Computed density of states near the Fermi level, density and lattice parameter a of crystals of space group I4/mmm that contain silicon

Using Quantum ESPRESSO with LDA, the density of states near the Fermi level, density and lattice parameter a were calculated for 18 crystals of space group I4/mmm that contain silicon, and the table below presents them side by side. The column for mean atomic mass stands apart from the rest, because it is determined by the formula rather than obtained from the calculations.

| crystal | mean atomic mass (u) | DOS within 0.2 eV of the Fermi level (states/eV per atom) | density (g/cm³) | a (Å) |
|---|---|---|---|---|
| SrAu2Si2 | 107.55 | 0.30 | 9.46 | 4.350 |
| SrPd2Si2 | 71.33 | 0.56 | 6.72 | 4.229 |
| LaOs2Si2 | 115.11 | 0.49 | 11.13 | 4.169 |
| YRu2Si2 | 69.44 | 0.51 | 7.24 | 4.108 |
| SrCu2Si2 | 54.18 | 0.32 | 5.53 | 4.092 |
| LaIr2Si2 | 115.90 | 0.39 | 11.37 | 4.075 |
| LaRh2Si2 | 80.18 | 0.51 | 7.91 | 4.064 |
| LaNi2Si2 | 62.49 | 0.80 | 6.69 | 4.038 |
| SrCo2Si2 | 52.33 | 0.42 | 5.62 | 3.857 |
| YCo2Si2 | 52.59 | 0.54 | 6.31 | 3.796 |
| ScCu2Si2 | 45.64 | 0.23 | 5.49 | 3.734 |
| ScNi2Si2 | 43.70 | 0.69 | 5.51 | 3.731 |
| ScCo2Si2 | 43.80 | 0.48 | 5.65 | 3.693 |
| HfCo2Si2 | 70.51 | 0.48 | 9.26 | 3.661 |
| NbSi2 | 49.69 | 0.31 | 5.79 | 3.238 |
| WSi2 | 80.00 | 0.08 | 10.11 | 3.185 |
| MoSi2 | 50.71 | 0.08 | 6.45 | 3.174 |
| TiSi2 | 34.68 | 0.76 | 4.23 | 3.144 |

No clear trend emerges when the density of states near the Fermi level is set against the density for the crystals listed here. Although ScCu2Si2 and ScNi2Si2 hardly differ in density (5.49 g/cm³ and 5.51 g/cm³), they are clearly apart in density of states near the Fermi level, the values being 0.23 states/eV per atom for ScCu2Si2 and 0.69 states/eV per atom for ScNi2Si2.